Films with (11-20) faces: ionisation energy and band gap

For 6 films with (11-20) faces, we calculated the ionisation energy and band gap with WC, using SIESTA 5.4.2. The results are collected in the table below. All structures were first relaxed with PBEsol and then used as they were.

```json
[
  {"crystal": "Tl3AsSe3(11-20)", "crystal structure": "R3m", "film": "14.7 Å", "ionisation energy (eV)": 4.55, "band gap (eV)": 0.9},
  {"crystal": "Y2CoAgSb2(11-20)", "crystal structure": "R3m", "film": "9.1 Å", "ionisation energy (eV)": 3.35, "band gap (eV)": 0.2},
  {"crystal": "MgCdSeS(11-20)", "crystal structure": "R3m", "film": "4.2 Å", "ionisation energy (eV)": 6.30, "band gap (eV)": 2.9},
  {"crystal": "GaInN2(11-20)", "crystal structure": "P3m1", "film": "5.0 Å", "ionisation energy (eV)": 5.22, "band gap (eV)": 0.7},
  {"crystal": "SiGe2Sn(11-20)", "crystal structure": "R3m", "film": "6.2 Å, H-capped", "ionisation energy (eV)": 4.65, "band gap (eV)": 1.4},
  {"crystal": "GaN(11-20)", "crystal structure": "wurtzite", "film": "8.0 Å", "ionisation energy (eV)": 5.80, "band gap (eV)": 1.8}
]
```

The largest band gap belongs to MgCdSeS(11-20), at 2.9 eV. The smallest belongs to Y2CoAgSb2(11-20), at 0.2 eV. The ionisation energy and the band gap broadly follow each other in this table: where one is higher, the other is mostly larger. Compare GaInN2(11-20) and Tl3AsSe3(11-20): GaInN2(11-20) has a higher ionisation energy, 5.22 eV against 4.55 eV, and still its band gap of 0.7 eV is smaller than the 0.9 eV of Tl3AsSe3(11-20).